Calculated minimum direct gap, effective hole mass and mean nearest-neighbour distance for crystals of space group R32 that contain oxygen

This memo reports minimum direct gap, effective hole mass and mean nearest-neighbour distance for 7 crystals of space group R32 that contain oxygen. All values come from PBE calculations in VASP 6.6.1. Calculations of this kind do not show whether all of these crystals can be made, and some of them exist only on paper.

```
crystal    minimum direct gap (eV)  hole mass (mₑ)  mean nearest-neighbour distance (Å)
CeIn2PbO6                      0.7             2.2                                2.182
CeGa2PbO6                      0.5             1.9                                2.074
Sc2ZrPbO6                      2.5             3.4                                2.066
CeAl2PbO6                      0.4             1.7                                2.018
CaHfAl2O6                      3.9             0.9                                1.948
LaAl2BO6                       3.1             1.7                                1.715
KBe2BH2O3                      5.0             2.2                                1.569
```

CeIn2PbO6 has the largest mean nearest-neighbour distance in the table, at 2.182 Å, and KBe2BH2O3 the smallest, at 1.569 Å. The mean nearest-neighbour distance and the minimum direct gap mostly move in opposite directions across the table. Compare CeIn2PbO6 and CeAl2PbO6. The mean nearest-neighbour distance of CeIn2PbO6 is larger, 2.182 Å against 2.018 Å, yet its minimum direct gap of 0.7 eV is larger than the 0.4 eV of CeAl2PbO6. CeGa2PbO6 and Sc2ZrPbO6 share almost the same mean nearest-neighbour distance (2.074 Å, 2.066 Å) and still differ clearly in minimum direct gap (0.5 eV, 2.5 eV).